### Elastic constant C12 and band gap of crystals of three elements

For 15 crystals of three elements we computed the elastic constant C12 and band gap with LDA in CP2K, and the results are collected in the table.

```
crystal,structure,C12 (GPa),band gap (eV)
ZnNi2Ge,Heusler,185,0.0
SiCO4,F-43m,161,6.7
MgGeO3,R-3,140,4.1
Sc2InN3,P-3m1,121,0.9
YGaN2,P3m1,98,1.0
GaInS3,R3c,85,0.3
GaInS2,P4/mmm,68,0.0
Al4AsP3,I-42m,63,1.3
Al4As3P,R3m,48,1.4
InTlTe3,R3m,36,0.0
Sb2Te2S,R3m,30,0.2
GaNO4,I-4,28,4.2
GaIn3Se4,P3m1,24,0.2
KInSe2,I4/mcm,15,1.6
GaIn3H12,R-3m,14,0.0
```

Among these crystals, GaIn3H12 has the lowest elastic constant C12, 14 GPa, while ZnNi2Ge has the highest elastic constant C12, 185 GPa. Knowing the band gap of a crystal in this table tells you little about its elastic constant C12.